**Gap between filled and empty levels and maximum atomic spin moment of point defects in crystals that contain nitrogen**

For 6 point defects in crystals that contain nitrogen, gap between filled and empty levels and maximum atomic spin moment were calculated with revPBE+D3(BJ) using CP2K. The results are tabulated below. Structural relaxation preceded these calculations and was done with PBE.

| crystal | crystal structure | defect | gap between filled and empty levels (eV) | max. spin moment of an atom (μB) |
|---|---|---|---|---|
| Si2N2O | Cmc2_1 | Si vacancy, cell of 29 atoms | 0.432 | 0.953 |
| Al3InN4 | P-43m | N interstitial, cell of 33 atoms | 0.850 | 0.443 |
| Al5GaN6 | R3 | Al vacancy (site 3 of 3), cell of 47 atoms | 0.734 | 0.710 |
| Si5GeN8 | Pm | O-doped, cell of 28 atoms | 0.454 | 0.683 |
| Sn3N4 | P6_3/m | C-doped, cell of 28 atoms | 0.174 | 0.854 |
| AlGa2N3 | I-4m2 | N vacancy (next to 4 Ga), cell of 29 atoms | 0.028 | 0.171 |

The largest maximum atomic spin moment is found for the Si vacancy in Si2N2O and the smallest maximum atomic spin moment for the N vacancy in AlGa2N3, at 0.953 μB and 0.171 μB. The gap between filled and empty levels varies without clear regard to the maximum atomic spin moment. Averaged over the 3 crystals that contain aluminium, the maximum atomic spin moment is 0.441 μB. For the rest it is 0.830 μB.